### Crystals that contain sulfur: degree of spin polarisation near the Fermi level and net spin moment per atom

We calculated degree of spin polarisation near the Fermi level and net spin moment per atom for 8 crystals that contain sulfur. The runs used LDA in GPAW 26.7.0. Results are in the table. All geometries come from a prior relaxation with PBE+D3(BJ). Unlike the other columns, mean atomic mass is not a calculated value. It is set by the formula.

<table>
<tr><th>crystal</th><th>structure</th><th>degree of spin polarisation (%)</th><th>net moment per atom (μB)</th><th>mean atomic mass (u)</th></tr>
<tr><td>V2SbAsS6</td><td>Cm</td><td>95.3</td><td>0.398</td><td>49.1</td></tr>
<tr><td>V2AsPS6</td><td>Cm</td><td>90.2</td><td>0.396</td><td>40.0</td></tr>
<tr><td>TaMnS4</td><td>P-6m2</td><td>27.0</td><td>0.167</td><td>60.7</td></tr>
<tr><td>NbMnS4</td><td>P-6m2</td><td>26.3</td><td>0.161</td><td>46.0</td></tr>
<tr><td>VWTe2S2</td><td>P3m1</td><td>31.7</td><td>0.102</td><td>92.4</td></tr>
<tr><td>HfNbVS6</td><td>P3m1</td><td>18.1</td><td>0.101</td><td>57.2</td></tr>
<tr><td>VSnSe2S2</td><td>C2/m</td><td>18.9</td><td>0.062</td><td>65.3</td></tr>
<tr><td>TiReTe2S2</td><td>P-6m2</td><td>3.0</td><td>0.018</td><td>92.2</td></tr>
</table>

In most cases, a larger net spin moment per atom goes with a higher degree of spin polarisation near the Fermi level. TaMnS4 and VWTe2S2 do not fit. With 0.167 μB against 0.102 μB, TaMnS4 has the larger net spin moment per atom. Its degree of spin polarisation near the Fermi level, 27.0 %, is nonetheless lower than that of VWTe2S2, 31.7 %. The 5 crystals that contain vanadium have a mean degree of spin polarisation near the Fermi level of 50.8 %. The others average 18.8 %.